# Mean nearest-neighbour distance and surface energy for a set of films with (001) faces

Each row gives one of 11 films with (001) faces. The columns hold the mean nearest-neighbour distance and surface energy, as calculated with SevenNet-0+D3(BJ) in SevenNet 0.13.0.

```
crystal      crystal structure    film  mean nearest-neighbour distance (Å)  surface energy (J/m²)
TiSiO4(001)               P2/c   8.9 Å                                 1.78                  1.459
CoSi(001)                P2_13   4.4 Å                                 2.29                  2.231
SiGeO4(001)             P2_1/c   4.7 Å                                 1.66                  1.081
ZrSO(001)                P2_13  11.4 Å                                 2.21                  1.664
ZrO2(001)             I4_1/amd  13.5 Å                                 2.09                  1.319
CsI(001)             rock salt   3.8 Å                                 3.84                  0.116
SiO2(001)                 C2/c  10.3 Å                                 1.59                  2.221
TiO2(001)             I4_1/amd  11.8 Å                                 1.94                  1.336
MgSiO3(001)               C2/m  22.2 Å                                 1.70                  1.762
GeSnO4(001)             P2_1/c   5.1 Å                                 1.88                  1.443
GeO2(001)               rutile   5.8 Å                                 1.81                  1.271
```

CoSi(001) has the highest surface energy in the table, at 2.231 J/m². CsI(001) has the lowest, at 0.116 J/m². The mean nearest-neighbour distance and the surface energy show no clear relation in this table. Averaged over the 5 crystals that contain silicon, the surface energy is 1.751 J/m². Averaged over all others, it is 1.192 J/m².